## The effective electron mass and volume per atom of crystals that contain gallium from calculation

We calculated the effective electron mass and volume per atom of 12 crystals that contain gallium with PBEsol in VASP 6.6.1 and list the results below.

| crystal | electron mass (mₑ) | volume per atom (Å³) |
|---|---|---|
| Y5Ga2N7 (R3m) | 0.183 | 16.032 |
| LaYGa2O6 (P4/mmm) | 0.527 | 11.222 |
| Ga3InO6 (Cm) | 0.214 | 11.651 |
| AlGaIn2N4 (Cm) | 0.116 | 13.083 |
| Al2Ga3InN6 (P3m1) | 0.199 | 11.709 |
| GaInAg2O4 (P-3m1) | 0.303 | 13.261 |
| AlGa5P6 (Cm) | 0.203 | 20.141 |
| YSc3GaN5 (Cm) | 0.269 | 11.585 |
| Y3Ga2InN6 (Cm) | 0.173 | 12.525 |
| V2AlGaO8 (P-1) | 2.307 | 9.454 |
| AlGaSe3 (Cm) | 0.169 | 22.048 |
| Ga7As3P4 (Cm) | 0.074 | 21.142 |

The effective electron mass ranges from 0.074 mₑ for Ga7As3P4 to 2.307 mₑ for V2AlGaO8. The effective electron mass broadly decreases as the volume per atom increases across the table. Compared with Al2Ga3InN6, GaInAg2O4 has a larger volume per atom (13.261 Å³ against 11.709 Å³) but a larger effective electron mass (0.303 mₑ against 0.199 mₑ), contrary to the trend. Another counterexample concerns AlGa5P6 and AlGaIn2N4. Although AlGa5P6 has the larger volume per atom of the two (20.141 Å³ versus 13.083 Å³), its effective electron mass is larger (0.203 mₑ versus 0.116 mₑ). Crystals that contain oxygen, 4 in number, average 0.838 mₑ in effective electron mass, while the remainder average 0.173 mₑ.